Below are electron affinity, ionisation energy and minimum direct gap for 10 films that contain aluminium. The values come from LDA calculations run in GPAW. Structures come from an earlier relaxation with r2SCAN.

```
crystal            crystal structure    film  electron affinity (eV)  ionisation energy (eV)  minimum direct gap (eV)
Al2GaAs2P(010)                  Imm2   5.9 Å                   5.071                   5.566                    0.661
AlIn2As3(010)                   Imm2   6.3 Å                   4.746                   5.214                    0.831
AlIn2Sb3(11-20)                 P3m1   9.1 Å                   3.906                   4.763                    0.996
AlSb(11-20)                 wurtzite  13.0 Å                   4.081                   5.127                    1.260
AlGa2Sb3(11-20)                 P3m1   4.4 Å                   3.833                   4.970                    1.383
Al3Ga2P5(010)                     Cm   7.7 Å                   4.496                   5.782                    1.523
AlGa2SbAs2(11-20)               P3m1   4.1 Å                   3.973                   5.444                    1.557
Al4Sb2AsP(010)                    Cm   4.1 Å                   3.687                   5.531                    1.898
AlAs(001)                       Pa-3   3.5 Å                   3.968                   5.809                    2.103
AlN(001)                   rock salt  18.2 Å                   1.556                   5.006                    3.451
```

- AlN(001) has the largest minimum direct gap in the table, 3.451 eV. Al2GaAs2P(010) has the smallest, 0.661 eV.
- As a rule, where the minimum direct gap is larger, the electron affinity is smaller.
- Al3Ga2P5(010) and AlIn2Sb3(11-20) go against this. Al3Ga2P5(010) has the larger minimum direct gap (1.523 eV against 0.996 eV), yet its electron affinity is larger: 4.496 eV against 3.906 eV.